# Calculated mean nearest-neighbour distances for crystals that contain niobium

The chgnet package calculations at the CHGNet 0.3.0 level provide the mean nearest-neighbour distances listed here for 13 crystals that contain niobium. No calculation is involved in the mean atomic mass, which is taken from the formula.

```
crystal               structure  mean atomic mass (u)  mean nearest-neighbour distance (Å)
ZrTi3NbN5                  I4mm                  39.8                               2.1234
TaNbO5                   Pmn2_1                  50.6                               1.8957
Ca2NbMnO6                P4/mmm                  32.4                               2.1050
NbW                      P4/nmm                 138.4                               2.7944
NbN                   NiAs type                  53.5                               2.2198
SrNbO3         cubic perovskite                  45.7                               2.2131
MgNbO3         cubic perovskite                  33.0                               2.1825
Ba2ScNbO6                P4/mmm                  50.9                               2.2171
NbP                     WC type                  61.9                               2.5494
ZrTaNbN3                   C2/c                  67.9                               2.1984
Ba4Nb2AlFeO12              Amm2                  50.5                               2.1508
NbC                   NiAs type                  52.5                               2.2559
Nb3Al                     Pm-3n                  76.4                               2.6817
```

Of all entries, NbW has the largest mean nearest-neighbour distance, at 2.7944 Å, and TaNbO5 the smallest, at 1.8957 Å. As a rule, a larger mean nearest-neighbour distance goes with a higher mean atomic mass in this table, though not in every case. Against the tendency, MgNbO3 has a larger mean nearest-neighbour distance than TaNbO5 (2.1825 Å against 1.8957 Å) and still a mean atomic mass that is lower, 33.0 u against 50.6 u.